Calculated distance to the site's neighbours and change in volume per atom for point defects in crystals that contain strontium

This table covers 10 point defects in crystals that contain strontium. It shows distance to the site's neighbours and change in volume per atom. Each value is a MACE-MPA-0 result from MACE 0.3.16.

| crystal | crystal structure | defect | mean distance to neighbours (Å) | change in volume (%) |
|---|---|---|---|---|
| Sr2Si | Pnma | 25% P | 3.392 | -0.5 |
| SrCd2As2 | P-3m1 | Na-doped, +1.2% biaxial strain in the (0001) plane, cell of 30 atoms | 3.197 | 0.4 |
| BaSrCa2Sb2O | I4mm | S-doped, cell of 35 atoms | 2.731 | 3.1 |
| SrCuSeF | P4/nmm | Sb-doped, cell of 32 atoms | 2.548 | 2.4 |
| SrMg2N2 | P4mm | 25% Cu | 2.219 | -0.4 |
| Sr2SnO4 | Cmce | In-doped, cell of 28 atoms | 2.174 | 2.3 |
| Sr2MgSO6 | Fm-3m | Cu-doped, cell of 40 atoms | 2.145 | 0.8 |
| BaSrTi2O6 | Amm2 | 8.33% F | 2.141 | 0.7 |
| SrMn2O4 | I4_1/a | Zn-doped, cell of 28 atoms | 2.001 | 0.1 |
| SrCaOsH6 | F-43m | Re-doped, cell of 36 atoms | 1.781 | 0.2 |

Knowing the change in volume per atom of a crystal here does not help predict its distance to the site's neighbours. Distance to the site's neighbours spans from 1.781 Å for Re-doped SrCaOsH6 to 3.392 Å for Sr2Si with 25% P. So Sr2Si with 25% P has the largest distance to the site's neighbours and Re-doped SrCaOsH6 the smallest distance to the site's neighbours.